Calculations with rev-vdW-DF2 in CP2K 2026.2 were carried out for 7 crystals that contain gallium, and the resulting density, formation energy and minimum direct gap are tabulated below.

| crystal | structure | density (g/cm³) | formation energy (eV/atom) | minimum direct gap (eV) |
|---|---|---|---|---|
| GaAlN2 | R-3m | 5.69 | -0.7660 | 2.450 |
| Sc3GaN4 | Pm | 4.18 | -1.5983 | 1.276 |
| Al3GaSb4 | Amm2 | 4.38 | -0.1916 | 0.366 |
| GaGe2SbS5 | P3m1 | 4.35 | -0.4546 | 0.536 |
| ScGaN2 | P3m1 | 4.52 | -1.1334 | 2.080 |
| AlGa2AsN2 | C222_1 | 5.05 | -0.4606 | 0.730 |
| Al2GaInN4 | P-42m | 5.04 | -0.8607 | 1.743 |

Among the crystals listed, the minimum direct gap is largest for GaAlN2 at 2.450 eV and smallest for Al3GaSb4 at 0.366 eV. A tendency is seen for the minimum direct gap to be smaller in crystals whose formation energy is higher. An exception is GaAlN2: its formation energy is higher than that of Sc3GaN4 (-0.7660 eV/atom against -1.5983 eV/atom), yet its minimum direct gap is larger (2.450 eV against 1.276 eV).